## Crystals that contain platinum: density of states near the Fermi level, density and volume per atom

This file covers 12 crystals that contain platinum. Their density of states near the Fermi level, density and volume per atom are results of calculations with LAK in VASP 6.6.1, not measured values. Mean atomic masses are derived from the formulas and do not depend on the calculations.

| crystal | DOS within 0.2 eV of the Fermi level (states/eV per atom) | density (g/cm³) | volume per atom (Å³) | mean atomic mass (u) |
|---|---|---|---|---|
| ZrCoPt2Si4 (Pm) | 0.31 | 8.906 | 15.21 | 81.6 |
| TiCoPt2Si4 (Pm) | 0.27 | 8.577 | 14.75 | 76.2 |
| HfCoPt2Si4 (Pm) | 0.29 | 9.931 | 15.47 | 92.5 |
| In2Pt (antifluorite) | 0.38 | 10.170 | 23.12 | 141.6 |
| Pt3Sn (Cu3Au type) | 0.28 | 17.226 | 16.97 | 176.0 |
| PtW3 (Cu3Au type) | 0.65 | 19.590 | 15.82 | 186.7 |
| PtSi (P2_13) | 0.17 | 12.095 | 15.32 | 111.6 |
| Ga3Pt2 (P-3m1) | 0.21 | 11.791 | 16.88 | 119.9 |
| AgPt3 (Cu3Au type) | 0.94 | 17.300 | 16.63 | 173.3 |
| Pt2Ge (I4/mmm) | 0.26 | 14.854 | 17.24 | 154.3 |
| NiPt3Si4 (Pm) | 0.26 | 10.750 | 14.60 | 94.5 |
| NiPdPt2Si4 (Pm) | 0.27 | 9.499 | 14.59 | 83.5 |

As a tendency, the mean atomic mass is higher for crystals whose volume per atom is larger. The tendency does not hold for In2Pt and PtW3. Although the volume per atom of In2Pt is larger (23.12 Å³ compared with 15.82 Å³), its mean atomic mass, 141.6 u, is lower than that of PtW3, 186.7 u. In2Pt shows the largest volume per atom in the set, 23.12 Å³, while NiPdPt2Si4 shows the smallest, 14.59 Å³.